### Mean nearest-neighbour distance and elastic constant C44 of crystals that contain rubidium: calculated values

For 12 crystals that contain rubidium, the mean nearest-neighbour distance and elastic constant C44 were calculated with MACE-MPA-0+D3(BJ), using MACE 0.3.16. The results are collected in the following table.

| crystal | mean nearest-neighbour distance (Å) | C44 (GPa) |
|---|---|---|
| RbLiNb2O6 (R3) | 2.01 | 11.46 |
| Rb2MnF6 (Fm-3m) | 2.12 | 11.53 |
| Rb2LiFeF6 (P-3m1) | 2.19 | 4.63 |
| RbKSn2O3 (R-3m) | 2.36 | 11.62 |
| Rb3AuO2 (R-3c) | 2.46 | 10.39 |
| RbNiCl3 (P6_3/mmc) | 2.62 | 5.45 |
| RbZnCl3 (P6_3/mmc) | 2.67 | 1.75 |
| RbF (rock salt) | 2.82 | 9.13 |
| CsRbPb2Cl6 (P4/mmm) | 3.06 | 5.19 |
| CsRbPb2Br6 (P4/mmm) | 3.20 | 3.72 |
| RbPbI3 (cubic perovskite) | 3.41 | 2.80 |
| Cs2RbI3 (I4/mmm) | 3.71 | 2.12 |

The highest elastic constant C44 in the table was that of RbKSn2O3, 11.62 GPa, and the lowest was that of RbZnCl3, 1.75 GPa. As a tendency, the mean nearest-neighbour distance decreased across the table as the elastic constant C44 increased. An exception was found in RbF and Rb2LiFeF6. Although the elastic constant C44 was higher for RbF (9.13 GPa) than for Rb2LiFeF6 (4.63 GPa), the mean nearest-neighbour distance of RbF was larger: 2.82 Å against 2.19 Å. Averaged over the 3 crystals that contain oxygen, the elastic constant C44 came to 11.16 GPa, against 5.15 GPa for the remaining crystals.